We calculated the density, formation energy and volume per atom of 7 crystals of space group P4/nmm with r2SCAN, using VASP, and collected the results in the table below. The mean atomic mass comes straight from the formula, not from the calculations.

```
crystal	density (g/cm³)	mean atomic mass (u)	formation energy (eV/atom)	volume per atom (Å³)
NbMoN	9.030	68	-0.926	12.44
LaTiAlPbO6	7.421	52	-3.097	11.57
YCuAs2	6.698	76	-0.950	18.74
LaCuSO	6.167	63	-2.311	16.86
YOF	5.138	41	-4.245	13.35
SrSbP	4.578	80	-0.819	29.06
MgSnP	4.270	58	-0.301	22.55
```

Where the density is higher, the volume per atom is usually smaller. YCuAs2 and YOF are an exception. YCuAs2 has a higher density than YOF (6.698 g/cm³ and 5.138 g/cm³), but a larger volume per atom (18.74 Å³ and 13.35 Å³). The mean atomic mass explains it. For YCuAs2 it is 76 u, for YOF only 41 u, so YCuAs2 ends up denser despite its larger volume per atom. The density is highest for NbMoN (9.030 g/cm³) and lowest for MgSnP (4.270 g/cm³).